Below are the band gap, ionisation energy and electron affinity of 11 films with (11-20) faces. They were calculated with VASP 6.6.1, using rSCAN. Structural relaxation had been done earlier with r2SCAN, and those structures were used as input.

```
crystal         crystal structure    film  band gap (eV)  ionisation energy (eV)  electron affinity (eV)
CsLiS(11-20)             P6_3/mmc   8.5 Å            2.5                   3.847                    1.31
ScAlN2(11-20)                 R3m   8.2 Å            2.2                   4.358                    2.17
Ca2BrN(11-20)                R-3m   5.5 Å            0.8                   2.997                    2.19
NaYS2(11-20)                 R-3m   7.9 Å            2.8                   5.272                    2.45
ZrSiC2(11-20)                 R3m   9.9 Å            0.9                   3.741                    2.79
NaBiS2(11-20)                R-3m   8.1 Å            2.1                   5.000                    2.85
GaAlN2(11-20)                P3m1   7.9 Å            2.5                   5.932                    3.42
AlBN2(11-20)                  R3m   4.3 Å            1.6                   5.042                    3.46
InAlSb2(11-20)               P3m1   8.9 Å            1.3                   5.176                    3.90
B2PN(11-20)                   R3m   7.2 Å            0.5                   5.262                    4.73
NaSbO3(11-20)                 R-3  10.7 Å            2.7                   7.399                    4.74
```

Crystals with a higher ionisation energy mostly had a larger electron affinity as well. NaYS2(11-20) was an exception when compared with AlBN2(11-20). Its ionisation energy was higher, 5.272 eV against 5.042 eV, and yet its electron affinity was smaller, 2.45 eV against 3.46 eV. Of the entries, 3 contain sulfur. Their mean electron affinity was 2.20 eV, compared with 3.42 eV for the others. The ionisation energy of NaYS2(11-20) (5.272 eV) was close to that of B2PN(11-20) (5.262 eV). Their electron affinity, however, was clearly different, at 2.45 eV and 4.73 eV. NaSbO3(11-20) had the largest electron affinity in the table (4.74 eV), and CsLiS(11-20) had the smallest electron affinity (1.31 eV).